**Crystals of space group C222: formation energy, density of states near the Fermi level and volume per atom**

The table lists formation energy, density of states near the Fermi level and volume per atom for 8 crystals of space group C222. We compute every value with PBEsol, running GPAW 26.7.0.

```
crystal      formation energy (eV/atom)  DOS within 0.2 eV of the Fermi level (states/eV per atom)  volume per atom (Å³)
Hf2CoNi3Si4                      −0.814                                                       0.55                13.251
HfNb2Si6                         −0.644                                                       0.23                14.855
HfTa2Si6                         −0.594                                                       0.21                14.809
HfMo2Si6                         −0.550                                                       0.28                14.101
HfV2Si6                          −0.537                                                       0.31                13.703
AlPd2Ge                          −0.445                                                       0.45                15.149
Ta3Si2Ge4                        −0.399                                                       0.38                15.350
Ti2WGe6                          −0.377                                                       0.31                15.217
```

We find no clear link between density of states near the Fermi level and formation energy across this table.